The table lists mean nearest-neighbour distance, density and formation energy for 16 crystals of space group C2/m, calculated with rev-vdW-DF2 in VASP 6.6.1.

| crystal | mean nearest-neighbour distance (Å) | density (g/cm³) | formation energy (eV/atom) |
|---|---|---|---|
| CoAuBi4 | 2.9026 | 12.088 | 0.148 |
| W2TeSe3 | 2.5760 | 9.276 | -0.413 |
| HgSbAs | 2.7179 | 8.079 | 0.105 |
| Bi2TeSeS | 2.9293 | 7.296 | -0.376 |
| CoNiI4 | 2.6599 | 6.251 | -0.368 |
| Sb2Te2Se | 2.9340 | 6.194 | -0.157 |
| Sb2AsSe2 | 2.6149 | 6.029 | -0.175 |
| NbSbSe4 | 2.6143 | 5.681 | -0.492 |
| MnBiS3 | 2.4080 | 5.525 | -0.471 |
| InCuBr4 | 2.6741 | 5.104 | -0.822 |
| HfCl3 | 2.4802 | 4.995 | -1.821 |
| Sn2H2S | 2.1073 | 4.776 | -0.044 |
| CoSbS3 | 2.3243 | 4.646 | -0.342 |
| V2NiO6 | 1.7297 | 3.931 | -2.111 |
| CoPS3 | 2.1590 | 3.574 | -0.363 |
| MnCl2 | 2.5220 | 3.146 | -1.173 |

The density and the mean nearest-neighbour distance tend to rise together: a higher density usually comes with a larger mean nearest-neighbour distance. Compare W2TeSe3 with Sb2Te2Se. With 9.276 g/cm³, W2TeSe3 has a higher density than Sb2Te2Se (6.194 g/cm³), and still its mean nearest-neighbour distance of 2.5760 Å is smaller than that of Sb2Te2Se, which is 2.9340 Å. The 3 crystals that contain bismuth have a mean density of 8.303 g/cm³. The others average 5.514 g/cm³. The density ranges from 3.146 g/cm³ for MnCl2 up to 12.088 g/cm³ for CoAuBi4.